## Computed static permittivity, effective hole mass and maximum zone-centre phonon frequency without LO shift of selected crystals of space group C2/m

Listed here are 9 crystals of space group C2/m together with their static permittivity, effective hole mass and maximum zone-centre phonon frequency without LO shift. The values come from PBE calculations run in VASP.

```
crystal   static relative permittivity  hole mass (mₑ)  max. phonon at Γ, no LO shift (cm⁻¹)
Ta2O5                               17            1.30                                 967.2
Mg4ZnO5                             13            1.25                                 566.8
Sc3InN4                             50            0.57                                 595.6
TiO2                                34            3.71                                 814.7
MgV2O6                              12            3.18                                 990.8
Y2ScInN4                            55            0.65                                 554.4
TiSi3O8                             28            1.53                                 861.6
TiGe3O8                             29            1.52                                 776.2
Zr3GeO8                             61            2.10                                 752.0
```

The maximum zone-centre phonon frequency without LO shift ranges from 554.4 cm⁻¹ for Y2ScInN4 to 990.8 cm⁻¹ for MgV2O6. In most cases, a crystal whose effective hole mass is larger also has a higher maximum zone-centre phonon frequency without LO shift. The trend does not hold for Zr3GeO8 and Ta2O5. Although Zr3GeO8 has a larger effective hole mass (2.10 mₑ versus 1.30 mₑ), its maximum zone-centre phonon frequency without LO shift is lower, at 752.0 cm⁻¹ compared with 967.2 cm⁻¹.